A table of point defects in crystals that contain oxygen with their maximum gap near the Fermi level and maximum atomic spin moment

The table covers 13 point defects in crystals that contain oxygen. Its columns give the maximum gap near the Fermi level and maximum atomic spin moment, computed with revPBE in GPAW 26.7.0. The geometries come from an earlier relaxation with PBE.

| crystal | crystal structure | defect | max. gap near the Fermi level (eV) | max. spin moment of an atom (μB) |
|---|---|---|---|---|
| ScPO4 | I-4 | Zn-doped, cell of 24 atoms | 4.9 | 0.07 |
| KBe2BO3F2 | R32 | K vacancy, cell of 35 atoms | 6.7 | 0.08 |
| Li3PO4 | Pmn2_1 | Sn-doped, cell of 32 atoms | 4.4 | 0.09 |
| InHO2 | Pmn2_1 | Zn-doped, cell of 32 atoms | 1.7 | 0.11 |
| Ba3ZrSnO7 | I4mm | Ba vacancy (site 1 of 3), cell of 23 atoms | 2.7 | 0.17 |
| ZrHfGe2O8 | I-4 | Bi-doped, cell of 24 atoms | 2.2 | 0.17 |
| Be4TeO7 | F-43m | Be vacancy, cell of 47 atoms | 0.9 | 0.18 |
| Sr2CaO3 | P-3m1 | 8.33% N, −2.4% biaxial strain in the (0001) plane | 2.5 | 0.27 |
| Ba2ZrTiO6 | Fm-3m | 16.7% N | 1.2 | 0.27 |
| HfO2 | P4_2/mnm | Hf vacancy, cell of 23 atoms | 3.6 | 0.42 |
| Mg5Zn2O7 | C2/m | 20% Cu | 1.3 | 0.60 |
| Ti3NiO6 | R3 | Co-doped, cell of 40 atoms | 0.4 | 2.08 |
| InCuO2 | R-3m | Co-doped, cell of 28 atoms | 0.3 | 2.79 |

- Here maximum gap near the Fermi level and maximum atomic spin moment mostly move in opposite directions. A larger maximum gap near the Fermi level usually comes with a smaller maximum atomic spin moment.
- The Hf vacancy in HfO2 is an exception. Its maximum gap near the Fermi level is larger than that of Zn-doped InHO2 (3.6 eV against 1.7 eV). Yet its maximum atomic spin moment is larger: 0.42 μB against 0.11 μB.
- The same happens with Mg5Zn2O7 with 20% Cu and the Be vacancy in Be4TeO7. Of the two, Mg5Zn2O7 with 20% Cu has the larger maximum gap near the Fermi level: 1.3 eV as against 0.9 eV. But the maximum atomic spin moment of Mg5Zn2O7 with 20% Cu is larger than that of the Be vacancy in Be4TeO7, at 0.60 μB as against 0.18 μB.
- The maximum atomic spin moment ranges from 0.07 μB for Zn-doped ScPO4 to 2.79 μB for Co-doped InCuO2.